Calculated band gaps of crystals that contain sulfur

For 13 crystals that contain sulfur, the band gaps were computed with HSE06@PBE using GPAW 26.7.0, and the results are given in the table. The geometries come from an earlier relaxation with PBEsol. The mean atomic mass is not a calculated result but follows directly from the chemical formula.

| crystal | structure | band gap (eV) | mean atomic mass (u) |
|---|---|---|---|
| Au3PS3 | R3c | 2.3 | 102.58 |
| Cd4SeS3 | Cm | 1.8 | 78.10 |
| ZnCd3Te3S | R3m | 1.4 | 102.18 |
| KNa2SbS4 | I-42m | 3.1 | 41.88 |
| Sr2SO | P4/mmm | 3.7 | 55.82 |
| Na8SeS3 | Pm-3m | 3.3 | 29.92 |
| Cd5PbSe3S3 | Cm | 1.5 | 91.86 |
| Mg2HgSeS2 | Imm2 | 2.2 | 65.38 |
| MgAlGa3CdS8 | R3m | 2.4 | 44.95 |
| ZrSnS3 | R3m | 1.6 | 61.22 |
| AlGaS3 | R-3 | 2.6 | 38.58 |
| Ge3PbS4 | Cm | 1.0 | 69.17 |
| Na8S3O | Pm-3m | 3.3 | 24.67 |

As a rule, though with some exceptions, the band gap is smaller for crystals whose mean atomic mass is higher. Compared with Ge3PbS4, Au3PS3 has a higher mean atomic mass (102.58 u versus 69.17 u) but a larger band gap (2.3 eV versus 1.0 eV), contrary to the general pattern. A mean band gap of 3.2 eV is found for the 3 crystals that contain sodium, against 2.0 eV for all others in the table. From calculations alone, it cannot be told whether all of these crystals can be made, and a number of them exist only on paper.